Calculated values of density and volume per atom are tabulated for 15 crystals of three elements. The method is PBE and the program VASP 6.6.1.

```
crystal,structure,density (g/cm³),volume per atom (Å³)
Ca3WN4,Pm-3m,5.885,12.7
Sc3BN2,P6mm,3.689,13.0
SiGeB,P6/mmm,4.566,13.5
Zn2GaO2,P4/mmm,4.877,15.8
SrAg2B2,I4/mmm,6.757,16.0
Be3TeSe2,P1,4.515,19.2
ZnCd3O,Pm-3m,6.969,19.9
LiAg3Cl3,Pm,5.093,20.4
BaSrAl4,F-43m,3.703,24.9
In2SiS,Pmm2,4.803,25.0
RbReB2,P4mm,4.786,25.4
LiTlSe2,P-4m2,5.469,28.0
Zr3SnSe,Cmmm,5.246,29.8
RbAgBr2,P4/mmm,4.349,33.7
PdSn2Se5,P6/mmm,3.260,47.0
```

- The highest density belongs to ZnCd3O (6.969 g/cm³) and the lowest to PdSn2Se5 (3.260 g/cm³).
- The volume per atom and the density appear unrelated for these crystals.
- Recall that density equals mean atomic mass divided by volume per atom. For masses in u and volumes in Å³ the conversion factor to g/cm³ is 1.6605.